Survey of maximum gap near the Fermi level and distance to the site's neighbours in point defects in crystals that contain iodine

Each row gives the calculated maximum gap near the Fermi level and distance to the site's neighbours for one of 8 point defects in crystals that contain iodine. The calculations used r2SCAN, run in the unnamed plane-wave code.

```json
[
  {"crystal": "MgI2", "crystal structure": "–", "defect": "Zn-doped, sheet, cell of 36 atoms", "max. gap near the Fermi level (eV)": 3.29, "mean distance to neighbours (Å)": 2.87},
  {"crystal": "AgI", "crystal structure": "zinc blende", "defect": "Na-doped, cell of 32 atoms", "max. gap near the Fermi level (eV)": 1.93, "mean distance to neighbours (Å)": 3.03},
  {"crystal": "CsIO3", "crystal structure": "R3m", "defect": "N-doped, cell of 45 atoms", "max. gap near the Fermi level (eV)": 1.79, "mean distance to neighbours (Å)": 1.91},
  {"crystal": "Mg2AsI", "crystal structure": "P3m1", "defect": "11.1% Te, −0.75% biaxial strain in the (0001) plane", "max. gap near the Fermi level (eV)": 1.55, "mean distance to neighbours (Å)": 2.77},
  {"crystal": "ZrPI", "crystal structure": "–", "defect": "25% Te, sheet", "max. gap near the Fermi level (eV)": 1.45, "mean distance to neighbours (Å)": 2.99},
  {"crystal": "NaLiAu2I2Br4", "crystal structure": "P1", "defect": "16.7% Se", "max. gap near the Fermi level (eV)": 1.38, "mean distance to neighbours (Å)": 2.67},
  {"crystal": "Ba2I2O", "crystal structure": "Ibam", "defect": "P-doped, cell of 50 atoms", "max. gap near the Fermi level (eV)": 1.02, "mean distance to neighbours (Å)": 2.99},
  {"crystal": "MgCdPI", "crystal structure": "P3m1", "defect": "S-doped, −1% biaxial strain in the (0001) plane, cell of 36 atoms", "max. gap near the Fermi level (eV)": 0.85, "mean distance to neighbours (Å)": 2.55}
]
```

No clear relation between maximum gap near the Fermi level and distance to the site's neighbours is apparent in this table.